Using VASP 6.6.1 and the SCAN method, we computed the band gaps for 9 crystals that contain aluminium, and the table gathers them in one place. These calculations start from structures that had already been relaxed, using r2SCAN rather than the method applied here. One column is different in kind: the mean atomic mass is simply worked out from the formula of each crystal.

| crystal | structure | mean atomic mass (u) | band gap (eV) |
|---|---|---|---|
| TaAlNiAg | F-43m | 94 | 0.000 |
| TaNb2Al2W3 | C2 | 122 | 0.000 |
| Al3Pd4Pb | R3 | 89 | 0.000 |
| AlIn5As3P3 | P3m1 | 77 | 0.646 |
| Al2B2AsP3 | Amm2 | 30 | 0.816 |
| Al2Ge2O7 | C2/c | 28 | 4.236 |
| AlCdSbS | R3m | 73 | 0.546 |
| AlGa2Sb3 | Imm2 | 89 | 0.525 |
| AlIn3As3N | P3m1 | 76 | 0.000 |

Crystals with a higher mean atomic mass tend to have a smaller band gap. The tendency does not hold everywhere. Compared with AlIn3As3N, AlGa2Sb3 has a higher mean atomic mass (89 u against 76 u) but a larger band gap (0.525 eV against 0.000 eV).